Calculated values of the formation energy, band gap and volume per atom are given below for 10 crystals of space group Cm. They were obtained with PBE+D3(BJ), using the unnamed plane-wave code.

```
crystal	formation energy (eV/atom)	band gap (eV)	volume per atom (Å³)
NbReSe2S2	-0.8511	0.5	18.75
W4MoS10	-0.9723	0.9	17.36
ReMoSe2S2	-0.5656	0.0	18.24
As4P3I3	0.1466	0.0	26.29
W4S3O5	-1.4938	1.1	14.47
TaFeSe4	-0.5566	0.0	19.72
Bi2I5Br	-0.8169	2.2	41.37
VWMo2S3O5	-1.5309	0.0	13.78
Ta2W3Se5S5	-0.8565	0.0	19.13
ReMoSe4	-0.4082	0.0	19.55
```

A tendency is seen for the volume per atom to increase with the formation energy: crystals with a higher formation energy mostly show a larger volume per atom. An exception is provided by ReMoSe4 and Bi2I5Br. The formation energy is higher for ReMoSe4, at -0.4082 eV/atom compared with -0.8169 eV/atom, yet the volume per atom of ReMoSe4 is smaller, at 19.55 Å³ compared with 41.37 Å³. Among the crystals listed, Bi2I5Br has the largest volume per atom, at 41.37 Å³, whereas the smallest volume per atom, 13.78 Å³, belongs to VWMo2S3O5.

Calculations of this kind do not show whether all of these crystals can be made, and some of them exist only on paper.